Listed below are the density of states near the Fermi level and volume per atom of 20 crystals that contain tin. The numbers come from calculations with PW91 as the method and GPAW as the code. Unlike the other columns, the mean atomic mass needs no calculation. It is fixed by the chemical formula. Measured volumes are usually slightly smaller than those from PW91, and measured densities correspondingly slightly higher.

```
crystal	structure	mean atomic mass (u)	DOS within 0.2 eV of the Fermi level (states/eV per atom)	volume per atom (Å³)
SnO2	fluorite	50	0.010	11.2
GeSn	wurtzite	96	0.043	29.8
Mg2Sn	antifluorite	56	0.079	26.2
Ge3Sn	P3m1	84	0.172	26.8
Cu3Sn	Fm-3m	77	0.214	14.7
Cu2AgSn	F-43m	88	0.228	16.5
Li2AuSn	F-43m	82	0.261	17.5
SiSn	P-3m1	73	0.290	27.5
InCu6Sn	P4/mmm	77	0.304	14.5
SnP	rock salt	75	0.326	21.8
CuSn	NiAs type	91	0.343	19.4
AgPdSnSb	P3m1	114	0.417	22.6
CuAuSnBi	P3m1	147	0.450	23.0
MnRh2Sn	Heusler	95	0.499	15.7
GeSn	NiAs type	96	0.518	25.0
Si3Sn	Fm-3m	51	0.545	18.4
Si2Sn	P6/mmm	58	0.595	20.6
Ge3Sn	Fm-3m	84	0.612	21.3
Fe3Sn	Cu3Au type	72	0.799	13.8
Fe3Sn	Fm-3m	72	0.893	13.6
```

Of all crystals in the table, Fe3Sn (Fm-3m) has the highest density of states near the Fermi level, at 0.893 states/eV per atom, and SnO2 the lowest, at 0.010 states/eV per atom. For this set of crystals, knowing the volume per atom says little about the density of states near the Fermi level.